**Films with (001) faces that contain fluorine, with calculated ionisation energy, minimum direct gap and electron affinity**

For 7 films with (001) faces that contain fluorine, the ionisation energy, minimum direct gap and electron affinity given here were computed at the r2SCAN level using the unnamed code.

| crystal | crystal structure | film | ionisation energy (eV) | minimum direct gap (eV) | electron affinity (eV) |
|---|---|---|---|---|---|
| Sr2NF(001) | Fd-3m | 7.9 Å | 2.492 | 1.1 | 1.4 |
| Sr10Br2N5F3(001) | – | 13 Å, Br at the surface | 3.911 | 1.4 | 2.5 |
| Sr10H2N5F3(001) | – | 13 Å, H at the surface | 2.574 | 1.5 | 1.1 |
| Sr10N5Cl2F3(001) | – | 13 Å, Cl at the surface | 3.279 | 1.5 | 1.8 |
| RbF(001) | rock salt | 23.0 Å | 6.055 | 5.8 | 0.3 |
| Rb3B3H8F4(001) | – | 10 Å, F at the surface | 6.576 | 6.1 | 0.6 |
| SrGeF6(001) | Fm-3m | 12.6 Å | 9.222 | 6.8 | 2.4 |

Among the crystals listed, SrGeF6(001) has the largest minimum direct gap, at 6.8 eV, while Sr2NF(001) has the smallest, at 1.1 eV. A higher ionisation energy usually goes with a larger minimum direct gap in this table. Sr10Br2N5F3(001) and Sr10H2N5F3(001) run counter to this tendency. Sr10Br2N5F3(001) has the higher ionisation energy of the two, 3.911 eV against 2.574 eV, but a smaller minimum direct gap, 1.4 eV against 1.5 eV. Of the crystals in the table, 4 contain nitrogen. Their mean minimum direct gap is 1.4 eV, while that of the rest is 6.2 eV.